For this exercise we took 17 crystals that contain tellurium and calculated their density and volume per atom with PBE, using the unnamed code. The results are in the table. The mean atomic mass in the table was not a result of the calculations. It followed directly from the chemical formula.

| crystal | structure | density (g/cm³) | volume per atom (Å³) | mean atomic mass (u) |
|---|---|---|---|---|
| CaTeI3 | P6mm | 3.275 | 55.61 | 109.7 |
| Bi2Te3 | Pm-3m | 6.617 | 40.19 | 160.2 |
| Bi2Te5 | P4/mmm | 6.630 | 37.78 | 150.9 |
| Cd3Hg2Te5 | I-4m2 | 6.264 | 36.49 | 137.6 |
| BiTe3 | R-3m | 7.316 | 33.58 | 147.9 |
| MgZn2Te3 | P6_3mc | 4.779 | 31.15 | 89.6 |
| Sn2Te | CdI2 type | 6.539 | 30.90 | 121.7 |
| Si3Bi2Te2 | P6mm | 5.868 | 30.62 | 108.2 |
| Cd3Te5 | Pm-3m | 6.788 | 29.82 | 121.9 |
| Zn3BeTe4 | P-43m | 5.370 | 27.66 | 89.4 |
| WTe2 | P4_2/mnm | 8.964 | 27.11 | 146.3 |
| PbTeS4 | Amm2 | 4.873 | 26.30 | 77.2 |
| Sn2TeO | P6/mmm | 6.265 | 25.25 | 95.3 |
| Sb2Te2O3 | P-6m2 | 5.236 | 24.77 | 78.1 |
| Au2TeS3 | F222 | 7.502 | 22.79 | 103.0 |
| Si5Te | Cmmm | 3.415 | 21.72 | 44.7 |
| TeO2 | P2_12_12_1 | 5.545 | 15.93 | 53.2 |

Looking down the density column, we found the largest value for WTe2 (8.964 g/cm³) and the smallest for CaTeI3 (3.275 g/cm³). Next we compared the mean atomic mass with the density. Crystals with a higher mean atomic mass mostly had a higher density as well, though not in every case.

Not all crystals followed this. Compared with TeO2, CaTeI3 had a higher mean atomic mass, 109.7 u against 53.2 u, and still a lower density, 3.275 g/cm³ against 5.545 g/cm³. Each atom in CaTeI3 took up 55.61 Å³, while each atom in TeO2 took up 15.93 Å³. This difference in volume was why CaTeI3 was the less dense crystal, even with its heavier atoms, because density is the mean atomic mass over the volume per atom. CaTeI3 and Si3Bi2Te2 had nearly the same mean atomic mass (109.7 u and 108.2 u), but their density differed clearly: 3.275 g/cm³ against 5.868 g/cm³.